## Calculated maximum shift of a host atom, defect formation energy and outward shift of the neighbours of carbon vacancies in crystals that contain carbon

This table collects 12 carbon vacancies in crystals that contain carbon together with their maximum shift of a host atom, defect formation energy and outward shift of the neighbours. The values come from calculations with PET-MAD-S 1.6, run in UPET.

| crystal | crystal structure | defect | max. shift of a host atom (Å) | defect formation energy (eV) | mean outward shift of neighbours (Å) |
|---|---|---|---|---|---|
| TiSiC2 | R3m | C vacancy (next to 3 Si and 1 Ti), −1% biaxial strain in the (0001) plane, cell of 63 atoms | 0.2 | 1.80 | 0.06 |
| Si4PbC5 | R3m | C vacancy (site 2 of 5), cell of 29 atoms | 0.3 | 2.50 | 0.12 |
| Hf2InC | P6_3/mmc | C vacancy, cell of 31 atoms | 0.0 | 3.56 | 0.04 |
| Si5GeC4 | Cm | C vacancy (site 4 of 4), cell of 29 atoms | 1.3 | 2.19 | -0.22 |
| ZrC | rock salt | C vacancy, cell of 31 atoms | 0.1 | 1.00 | 0.11 |
| Hf2TaC3 | P-3m1 | C vacancy (next to 3 Hf and 3 Ta), cell of 23 atoms | 0.1 | 1.51 | 0.06 |
| ZrNb3C2N2 | P3m1 | C vacancy (next to 3 Nb and 3 Zr), cell of 31 atoms | 0.1 | 1.44 | 0.04 |
| ZrHfAl4C5 | R3m | C vacancy (site 5 of 5), cell of 32 atoms | 0.4 | 0.80 | 0.07 |
| Si5Ge2C | Pm | C vacancy, cell of 31 atoms | 1.9 | -0.58 | -0.22 |
| ZrHf4C5 | R-3m | C vacancy (site 1 of 3), cell of 29 atoms | 0.1 | 1.16 | 0.12 |
| Si3GeSnC3 | Pmm2 | C vacancy (3-fold site), cell of 31 atoms | 0.2 | 2.15 | -0.03 |
| TaNbC2 | R-3m | C vacancy, cell of 27 atoms | 0.1 | 0.41 | 0.06 |

The maximum shift of a host atom does not follow the defect formation energy in any clear way for these crystals. The defect formation energy is almost equal for the C vacancy in Si5GeC4 (2.19 eV) and the C vacancy in Si3GeSnC3 (2.15 eV). Their maximum shift of a host atom, however, differs clearly, with 1.3 Å for the C vacancy in Si5GeC4 and 0.2 Å for the C vacancy in Si3GeSnC3. The defect formation energy runs from -0.58 eV for the C vacancy in Si5Ge2C up to 3.56 eV for the C vacancy in Hf2InC. The defects are neutral. Their energies assume that atoms are exchanged with the pure elements.